The lattice parameters a of crystals with the rutile structure from calculation

Here we turn to 8 crystals with the rutile structure. Their lattice parameters a, as listed in the table, come from calculations with optB88-vdW performed in VASP. Strictly speaking, the mean atomic mass is not an outcome of the calculations but a consequence of the composition given by the formula.

\begin{tabular}{lrr}
\hline
crystal & mean atomic mass (u) & a (Å) \\
\hline
CO2 & 14.7 & 4.2014 \\
GeO2 & 34.9 & 4.4818 \\
IrO2 & 74.7 & 4.5311 \\
SnO2 & 50.2 & 4.8061 \\
CS2 & 25.4 & 5.1676 \\
Se2C & 56.7 & 5.5288 \\
IrSe2 & 116.7 & 5.7081 \\
Te2C & 89.1 & 6.8564 \\
\hline
\end{tabular}

A higher mean atomic mass generally goes along with a larger lattice parameter a in this table. The tendency is not without exceptions. Thus IrO2 has a higher mean atomic mass than CS2 (74.7 u against 25.4 u), yet its lattice parameter a is smaller: 4.5311 Å compared with 5.1676 Å. The largest lattice parameter a in the table, 6.8564 Å, belongs to Te2C, whereas CO2 has the smallest, 4.2014 Å.